## Calculated formation energy, density, maximum zone-centre phonon frequency without LO shift and mean nearest-neighbour distance for crystals of space group Cm

This table covers 9 crystals of space group Cm. It shows formation energy, density, maximum zone-centre phonon frequency without LO shift and mean nearest-neighbour distance. Each value is a PBEsol result from Quantum ESPRESSO.

| crystal | formation energy (eV/atom) | density (g/cm³) | max. phonon at Γ, no LO shift (cm⁻¹) | mean nearest-neighbour distance (Å) |
|---|---|---|---|---|
| In3SbAsP | −0.14 | 5.44 | 303.7 | 2.608 |
| Sc2AlInN4 | −1.26 | 5.52 | 645.3 | 2.153 |
| Zn3CdSe4 | −0.62 | 5.46 | 216.5 | 2.463 |
| Zn3CdO4 | −1.33 | 6.05 | 533.1 | 1.992 |
| SiGeN2O | −1.21 | 3.75 | 977.8 | 1.712 |
| Hg4TeSeS2 | −0.14 | 7.82 | 252.7 | 2.598 |
| GaBiO3 | −1.58 | 8.41 | 630.9 | 1.962 |
| Zn2CdHgTe4 | −0.30 | 6.37 | 178.9 | 2.678 |
| AlGa2AsP2 | −0.42 | 3.99 | 430.9 | 2.372 |

Maximum zone-centre phonon frequency without LO shift spans from 178.9 cm⁻¹ for Zn2CdHgTe4 to 977.8 cm⁻¹ for SiGeN2O. So SiGeN2O has the highest maximum zone-centre phonon frequency without LO shift and Zn2CdHgTe4 the lowest maximum zone-centre phonon frequency without LO shift. Maximum zone-centre phonon frequency without LO shift and mean nearest-neighbour distance tend to move in opposite directions. Where the maximum zone-centre phonon frequency without LO shift is higher, the mean nearest-neighbour distance is mostly smaller. In3SbAsP goes against this. Its maximum zone-centre phonon frequency without LO shift is higher than that of Zn3CdSe4, 303.7 cm⁻¹ against 216.5 cm⁻¹. Yet its mean nearest-neighbour distance is larger: 2.608 Å against 2.463 Å. Group the crystals by whether they contain oxygen. There are 3 that do, with a mean maximum zone-centre phonon frequency without LO shift of 713.9 cm⁻¹. The others have a mean of 338.0 cm⁻¹.